## Formation energy and density of states near the Fermi level across crystals of space group R3m

This table covers 16 crystals of space group R3m. Their formation energy and density of states near the Fermi level were calculated in SIESTA 5.4.2 at the vdW-DF-cx level.

```
crystal     formation energy (eV/atom)  DOS within 0.2 eV of the Fermi level (states/eV per atom)
Al4SnC2                         0.0949                                                       0.23
In4SnC2                         0.7429                                                       0.30
Si3SnPbC3                       0.0111                                                       0.23
Ga3SbTe6                       −0.1770                                                       0.40
SrTiNi2As2                     −0.7028                                                       0.33
AlAuNCl                         0.0792                                                       0.53
In5Sb3As2                      −0.0894                                                       0.05
In3SbTe6                       −0.2401                                                       0.30
In4SiPb                         0.1916                                                       0.41
SrTiNi2Sb2                     −0.5950                                                       0.25
HfSi3SnC3                       0.0204                                                       0.29
ScGeSbSe4                      −0.4946                                                       0.32
ReMoS4                         −0.8097                                                       0.65
SnB4C2                          0.7442                                                       0.17
Mg4SiPb                         0.0442                                                       0.34
TaSiC2                          0.0592                                                       0.38
```

Of all entries, SnB4C2 has the highest formation energy, at 0.7442 eV/atom, and ReMoS4 the lowest, at −0.8097 eV/atom. Here the density of states near the Fermi level does not follow the formation energy in any obvious way. Averaged over the 5 entries that contain tin, the formation energy is 0.3227 eV/atom. For the rest it is −0.2486 eV/atom.